These 10 crystals of space group Fd-3m that contain oxygen are listed with their volume per atom and density, which we calculated with SevenNet-l3i5 in SevenNet. The formula alone gives the mean atomic mass. It does not depend on the calculations.

```
crystal,mean atomic mass (u),volume per atom (Å³),density (g/cm³)
Y2Zr2O7,42.9,13.56,5.3
Lu2Mn2O7,52.0,11.02,7.8
Ti2Bi2O7,56.9,12.82,7.4
CuReO4,52.3,13.98,6.2
Sc2Hf2O7,50.8,12.17,6.9
Sn2Bi2O7,69.8,14.09,8.2
Sc2Zr2O7,34.9,12.44,4.7
Ni3O4,34.3,9.77,5.8
Sc2Ti2O7,27.1,10.96,4.1
La2Zr2O7,52.0,14.69,5.9
```

La2Zr2O7 has the largest volume per atom in the table, 14.69 Å³, while Ni3O4 has the smallest, 9.77 Å³. On the whole, the crystals with a larger volume per atom are also the ones with a higher mean atomic mass. Compare Y2Zr2O7 and Lu2Mn2O7. The volume per atom of Y2Zr2O7 is larger (13.56 Å³ against 11.02 Å³), but its mean atomic mass is lower (42.9 u against 52.0 u). A further case that does not fit is La2Zr2O7 against Ti2Bi2O7. Here La2Zr2O7 has the larger volume per atom, 14.69 Å³ to 12.82 Å³, but its mean atomic mass is lower, 52.0 u to 56.9 u.